**Minimum direct gaps of crystals that contain nitrogen**

We ran WC calculations in FLEUR for 11 crystals that contain nitrogen. The table shows the resulting minimum direct gaps. All calculations start from structures relaxed with PBE. The mean atomic mass is not a calculated result. It follows from the formula.

```
crystal      structure  minimum direct gap (eV)  mean atomic mass (u)
NbN             I4_1md                    0.630                 53.46
YAl2In3N6           Cm                    0.871                 47.61
YGaN2         I4_1/amd                    1.577                 46.66
ScAlIn2N4         P3m1                    0.854                 44.70
YSc2InN4         I-4m2                    0.734                 43.71
Sc2AlInN4         P2/m                    1.477                 35.97
GaAlN2          P4/mmm                    1.946                 31.18
YAl4N5            R-3m                    1.235                 26.69
AlN        zinc blende                    3.903                 20.49
Si3N4            Fd-3m                    3.247                 20.04
AlBN2            P-6m2                    2.917                 16.45
```

In this table, the minimum direct gap tends to drop as the mean atomic mass rises. Compare YAl2In3N6 (mean atomic mass 47.61 u, minimum direct gap 0.871 eV) with YSc2InN4 (mean atomic mass 43.71 u, minimum direct gap 0.734 eV). Here the crystal with the higher mean atomic mass has the larger minimum direct gap. The largest minimum direct gap in the table belongs to AlN, at 3.903 eV. The smallest belongs to NbN, at 0.630 eV. The 4 crystals that contain indium have a mean minimum direct gap of 0.984 eV. The others average 2.208 eV.